Lattice parameter a and minimum optical phonon frequency for a set of crystals of space group Imm2 that contain arsenic

Calculated lattice parameter a and minimum optical phonon frequency are given for 9 crystals of space group Imm2 that contain arsenic, using SevenNet-l3i5 as implemented in SevenNet 0.13.0.

\begin{tabular}{lrr}
\hline
crystal & a (Å) & min. optical phonon at Γ (cm⁻¹) \\
\hline
Nb2AsP & 3.41 & 138 \\
TaNbAsP & 3.39 & 120 \\
Ta2AsP & 3.39 & 103 \\
Al3As2P & 3.99 & 96 \\
AlGa2As3 & 4.07 & 81 \\
Al2Ga2InAs5 & 4.13 & 57 \\
GaIn2As3 & 4.27 & 57 \\
In3As2P & 4.32 & 57 \\
In5Sb2As2P & 4.44 & 32 \\
\hline
\end{tabular}

Among all entries, Nb2AsP has the highest minimum optical phonon frequency at 138 cm⁻¹, while In5Sb2As2P has the lowest at 32 cm⁻¹. A higher minimum optical phonon frequency mostly goes with a smaller lattice parameter a, though not in every case. Compared with Ta2AsP, Nb2AsP has a higher minimum optical phonon frequency (138 cm⁻¹ versus 103 cm⁻¹) and yet a larger lattice parameter a (3.41 Å versus 3.39 Å).